Below are the densities of states near the Fermi level of 13 crystals of the CdI2 type. They were calculated with FLEUR, using PBEsol. The geometries had been relaxed with a different method, PBE, prior to these calculations. Unlike the other columns, the mean atomic mass was obtained from the formula alone.

| crystal | DOS within 0.2 eV of the Fermi level (states/eV per atom) | mean atomic mass (u) |
|---|---|---|
| Cu2Pt | 0.4 | 107.39 |
| PtBi2 | 0.6 | 204.35 |
| Ag2F | 0.1 | 78.25 |
| Ta2N | 0.4 | 125.30 |
| V2C | 0.5 | 37.96 |
| Li2F | 0.1 | 10.96 |
| Pt2Rh | 1.9 | 164.36 |
| BaSi2 | 0.3 | 64.50 |
| Ta2C | 0.2 | 124.64 |
| Al2Co | 0.6 | 37.63 |
| Mg2Co | 0.8 | 35.85 |
| Cu2Ir | 0.7 | 106.44 |
| Co2Rh | 1.3 | 73.59 |

Averaged over the 3 crystals that contain platinum, the density of states near the Fermi level was 1.0 states/eV per atom. For the remaining crystals the mean was 0.5 states/eV per atom. In these results, density of states near the Fermi level and mean atomic mass did not appear to be related in any clear way.